I ran HSE06@PBE calculations in GPAW for 6 crystals that contain oxygen. The table gives the resulting net spin moment per atom and band gap for each of them. The crystal structures come from an earlier relaxation with PBEsol.

```
crystal           net moment per atom (μB)  band gap (eV)
Na4IrRuO6 (C2)                       0.250           0.92
Li2IrO3 (C2/m)                       0.167           1.68
Ca3LiRuO6 (R-3c)                     0.273           2.14
Sr3LiRuO6 (R-3c)                     0.273           2.22
Sr2LaRuO6 (R-3)                      0.300           2.26
Ba3LiRuO6 (R-3c)                     0.273           2.26
```

Crystals with a larger net spin moment per atom mostly have a larger band gap as well. There are exceptions, such as Na4IrRuO6 and Li2IrO3: Na4IrRuO6 has the larger net spin moment per atom (0.250 μB against 0.167 μB), yet its band gap is smaller (0.92 eV against 1.68 eV).